Calculated values (PBEsol, VASP) of the surface energy, electron affinity, mean nearest-neighbour distance and minimum direct gap are listed for 13 films with (11-20) faces.

```
crystal             crystal structure    film  surface energy (J/m²)  electron affinity (eV)  mean nearest-neighbour distance (Å)  minimum direct gap (eV)
GaAgTeSe(11-20)                  P3m1   5.8 Å                    0.0                     4.4                                 2.51                    1.235
Al2AsP(11-20)                    P3m1   5.9 Å                    0.9                     4.6                                 2.36                    1.348
AlAs(11-20)                  wurtzite  12.0 Å                    0.7                     3.9                                 2.44                    1.553
Zn3Cd2Se2S3(11-20)                R3m   4.0 Å                    0.3                     3.5                                 2.31                    2.467
Al2GaInP4(11-20)                 P3m1   7.8 Å                    0.7                     3.9                                 2.35                    1.785
ZrZnO3(11-20)                     R3c   7.9 Å                    1.2                     3.3                                 1.97                    3.211
Cd2HgS3(11-20)                   P3m1   4.1 Å                    0.3                     4.0                                 2.45                    1.754
CdO(11-20)                   wurtzite   9.1 Å                    0.8                     5.4                                 2.15                    0.589
MgSiO3(11-20)                     R3c   9.7 Å                    1.4                     3.0                                 1.75                    3.625
SnPbSe2(11-20)                   R-3m   4.3 Å                    0.3                     3.5                                 2.76                    1.358
InAgGe2O6(11-20)                  R-3  10.4 Å                    0.5                     5.7                                 1.89                    1.280
Li3AgPCl(11-20)                   R3m  14.2 Å                   -0.6                     2.8                                 2.40                    1.560
Hf2SN2(11-20)                P6_3/mmc   3.6 Å                    1.6                     4.4                                 2.11                    1.054
```

The electron affinity tends to be smaller where the minimum direct gap is larger. This does not hold for Zn3Cd2Se2S3(11-20) and Li3AgPCl(11-20). The minimum direct gap of Zn3Cd2Se2S3(11-20), 2.467 eV, exceeds the 1.560 eV of Li3AgPCl(11-20), but the electron affinity of Zn3Cd2Se2S3(11-20) is larger: 3.5 eV against 2.8 eV. The largest electron affinity belongs to InAgGe2O6(11-20), at 5.7 eV. The smallest belongs to Li3AgPCl(11-20), at 2.8 eV.